### Calculation of density, lattice parameter a and density of states near the Fermi level for crystals of space group P3m1 that contain nitrogen

The table lists the density, lattice parameter a and density of states near the Fermi level of 11 crystals of space group P3m1 that contain nitrogen, as calculated with PW91 in VASP.

| crystal | density (g/cm³) | a (Å) | DOS within 0.2 eV of the Fermi level (states/eV per atom) |
|---|---|---|---|
| NbCrW3N5 | 12.552 | 2.8756 | 0.60 |
| TiNbW3N5 | 12.158 | 2.9001 | 0.47 |
| NbAlW3N5 | 11.961 | 2.8882 | 0.41 |
| HfTiWN3 | 11.896 | 3.0895 | 0.47 |
| TaNbCN | 11.318 | 3.0377 | 0.41 |
| HfMoCN | 11.063 | 3.0022 | 0.37 |
| HfTiRuN3 | 9.816 | 3.2037 | 0.45 |
| HfTiMoN3 | 9.593 | 3.0981 | 0.52 |
| VWN2 | 9.527 | 3.0308 | 0.83 |
| HfTiVN3 | 8.766 | 3.0798 | 0.52 |
| Ga2InAsN2 | 5.848 | 3.5992 | 0.12 |

The lattice parameter a ranges from 2.8756 Å for NbCrW3N5 to 3.5992 Å for Ga2InAsN2. Crystals with a higher density tend to have a smaller lattice parameter a. Against the trend, a higher density is found for HfTiWN3 than for VWN2 (11.896 g/cm³ and 9.527 g/cm³), whereas the lattice parameter a of HfTiWN3 is larger: 3.0895 Å, compared with 3.0308 Å. A deviation of the same kind is observed for HfTiRuN3 relative to HfTiVN3. The density of HfTiRuN3 is higher, at 9.816 g/cm³ against 8.766 g/cm³, but a larger lattice parameter a is obtained for it (3.2037 Å against 3.0798 Å). The mean lattice parameter a is 2.9254 Å for the 4 crystals that contain niobium and 3.1576 Å for all others.